# Summary of computed bulk modulus, shear modulus and mean nearest-neighbour distance for crystals that contain silicon

Listed below are the bulk modulus, shear modulus and mean nearest-neighbour distance of 10 crystals that contain silicon, each computed at the PET-OMAD-S level with UPET.

```json
[
  {"crystal": "SrSi2 (R-3m)", "bulk modulus (GPa)": 55.72, "shear modulus (GPa)": 39.4, "mean nearest-neighbour distance (Å)": 2.6951},
  {"crystal": "Si2C (Cm)", "bulk modulus (GPa)": 142.87, "shear modulus (GPa)": 86.9, "mean nearest-neighbour distance (Å)": 1.8560},
  {"crystal": "Si4GeSn3 (Pm-3m)", "bulk modulus (GPa)": 72.57, "shear modulus (GPa)": 29.2, "mean nearest-neighbour distance (Å)": 2.7452},
  {"crystal": "SiGe4Sn3 (P-43m)", "bulk modulus (GPa)": 54.42, "shear modulus (GPa)": 24.7, "mean nearest-neighbour distance (Å)": 2.5134},
  {"crystal": "BaSi2 (CdI2 type)", "bulk modulus (GPa)": 52.02, "shear modulus (GPa)": 33.7, "mean nearest-neighbour distance (Å)": 2.7005},
  {"crystal": "TaWSi2Ge2 (Cmmm)", "bulk modulus (GPa)": 182.20, "shear modulus (GPa)": 131.0, "mean nearest-neighbour distance (Å)": 2.6715},
  {"crystal": "Si8GeSn3 (Cm)", "bulk modulus (GPa)": 69.14, "shear modulus (GPa)": 37.4, "mean nearest-neighbour distance (Å)": 2.4210},
  {"crystal": "ZrTi3Si4 (Pmmm)", "bulk modulus (GPa)": 126.66, "shear modulus (GPa)": 41.1, "mean nearest-neighbour distance (Å)": 2.6309},
  {"crystal": "Si10SnC (C222)", "bulk modulus (GPa)": 94.09, "shear modulus (GPa)": 54.5, "mean nearest-neighbour distance (Å)": 2.1966},
  {"crystal": "Si2GeSn3N8 (Imm2)", "bulk modulus (GPa)": 208.54, "shear modulus (GPa)": 139.2, "mean nearest-neighbour distance (Å)": 1.9491}
]
```

The highest bulk modulus in the set belonged to Si2GeSn3N8, at 208.54 GPa, while BaSi2 had the lowest bulk modulus, at 52.02 GPa. The bulk modulus tended to be higher where the shear modulus was higher, with some exceptions. An exception was SrSi2, whose shear modulus of 39.4 GPa exceeded the 29.2 GPa of Si4GeSn3, while its bulk modulus of 55.72 GPa was lower than the 72.57 GPa of Si4GeSn3.